Calculated Fermi velocity, formation energy and density of states near the Fermi level are given for 10 crystals of space group I4mm. The calculations were done with PBEsol in VASP 6.6.1. The column of mean atomic mass comes from the formula, not from the calculations.

<table>
<tr><th>crystal</th><th>mean Fermi velocity (×10⁵ m/s)</th><th>mean atomic mass (u)</th><th>formation energy (eV/atom)</th><th>DOS within 0.2 eV of the Fermi level (states/eV per atom)</th></tr>
<tr><td>ZrVHg</td><td>2.775</td><td>114.3</td><td>0.100</td><td>1.1</td></tr>
<tr><td>ZrTiCu</td><td>3.503</td><td>67.5</td><td>−0.114</td><td>0.6</td></tr>
<tr><td>InNiAg</td><td>6.876</td><td>93.8</td><td>0.013</td><td>0.5</td></tr>
<tr><td>InNiSi</td><td>7.821</td><td>67.2</td><td>−0.029</td><td>0.5</td></tr>
<tr><td>InAgSi</td><td>10.419</td><td>83.6</td><td>0.250</td><td>0.4</td></tr>
<tr><td>CuAgSn</td><td>10.514</td><td>96.7</td><td>0.066</td><td>0.3</td></tr>
<tr><td>GaAuSn</td><td>10.609</td><td>128.5</td><td>−0.061</td><td>0.4</td></tr>
<tr><td>GaAgSn</td><td>10.702</td><td>98.8</td><td>0.038</td><td>0.4</td></tr>
<tr><td>GaCuSn</td><td>11.363</td><td>84.0</td><td>0.075</td><td>0.4</td></tr>
<tr><td>SnP</td><td>13.618</td><td>74.8</td><td>−0.068</td><td>0.2</td></tr>
</table>

In most cases, a higher density of states near the Fermi level goes with a lower Fermi velocity. Exceptions may occur. GaCuSn is an exception. Its density of states near the Fermi level is higher than that of CuAgSn (0.4 states/eV per atom against 0.3 states/eV per atom). Yet its Fermi velocity, 11.363 ×10⁵ m/s, is higher than that of CuAgSn, 10.514 ×10⁵ m/s. Of all entries, the Fermi velocity of SnP is highest (13.618 ×10⁵ m/s). That of ZrVHg is lowest (2.775 ×10⁵ m/s). For GaCuSn 11.363 ×10⁵ m/s, GaAgSn 10.702 ×10⁵ m/s, GaAuSn 10.609 ×10⁵ m/s, a single element moves down its group. Each step lowers the Fermi velocity.